Below are the defect formation energy, outward shift of the neighbours and maximum shift of a host atom of 6 point defects in crystals that contain gold, as calculated using MACE-MPA-0 in MACE 0.3.16.

| crystal | crystal structure | defect | defect formation energy (eV) | mean outward shift of neighbours (Å) | max. shift of a host atom (Å) |
|---|---|---|---|---|---|
| HfAu2 | I4/mmm | Au-on-Hf antisite, cell of 27 atoms | 2.43 | 0.03 | 0.1 |
| Ni2AuSn | Heusler | Ni-on-Sn antisite, cell of 32 atoms | 1.39 | -0.05 | 0.1 |
| MnAu2 | I4/mmm | Au-on-Mn antisite, cell of 27 atoms | 0.88 | 0.04 | 0.0 |
| Li2AuGe | F-43m | Li vacancy (next to 4 Ge and 4 Li), cell of 31 atoms | 0.83 | -0.14 | 0.2 |
| Cu3Au4PdSn4 | C2/m | Sn-on-Cu antisite (site 1 of 3), cell of 36 atoms | 0.50 | 0.11 | 0.2 |
| InAu7O4 | C2/m | Au vacancy (site 4 of 4), cell of 35 atoms | -0.47 | -0.08 | 0.4 |

The largest maximum shift of a host atom belongs to the Au vacancy in InAu7O4 (0.4 Å) and the smallest to the Au-on-Mn antisite in MnAu2 (0.0 Å). The data suggest that the maximum shift of a host atom is generally smaller for crystals with a higher defect formation energy. Compare the Au-on-Hf antisite in HfAu2 with the Au-on-Mn antisite in MnAu2: defect formation energy 2.43 eV against 0.88 eV, maximum shift of a host atom 0.1 Å against 0.0 Å. Here the higher defect formation energy comes with a larger maximum shift of a host atom, contrary to the tendency.

Only neutral defects are considered. Their energies assume exchange of atoms with the pure elements.